The table below gives the change in volume per atom and distance to the site's neighbours of 10 arsenic-doped crystals that contain oxygen. All values were calculated with PET-OMat-S+D3(BJ) in UPET 0.3.1.

| crystal | crystal structure | defect | change in volume (%) | mean distance to neighbours (Å) |
|---|---|---|---|---|
| SiO2 | P4_2/mnm | As-doped, cell of 24 atoms | 4.598 | 1.93 |
| Ba3ZnN2O | P4/mmm | As-doped, cell of 28 atoms | 4.939 | 2.20 |
| LaGaS2O | Pbcm | As-doped, cell of 40 atoms | 4.312 | 2.30 |
| Li2O | Pnma | As-doped, cell of 48 atoms | 8.846 | 2.32 |
| ZnAg2SiO4 | Pc | As-doped, cell of 32 atoms | 2.887 | 2.35 |
| SnO2 | P4_2/mnm | As-doped, cell of 24 atoms | 6.654 | 2.50 |
| Ti2CO2 | I-4m2 | As-doped, cell of 25 atoms | 4.909 | 2.58 |
| LaBiTe2O | P4/nmm | As-doped, cell of 30 atoms | −0.721 | 2.60 |
| Na14Mn2O9 | P-3 | As-doped, cell of 25 atoms | 7.868 | 2.77 |
| BaO | NiAs type | As-doped, cell of 48 atoms | 3.081 | 3.05 |

The largest distance to the site's neighbours in the table belongs to As-doped BaO, at 3.05 Å. The smallest belongs to As-doped SiO2, at 1.93 Å. In this table, the distance to the site's neighbours and the change in volume per atom show no clear relation. With a distance to the site's neighbours of 2.32 Å for As-doped Li2O and 2.35 Å for As-doped ZnAg2SiO4, the two are almost equal in distance to the site's neighbours. Their change in volume per atom, however, differs clearly: 8.846 % against 2.887 %.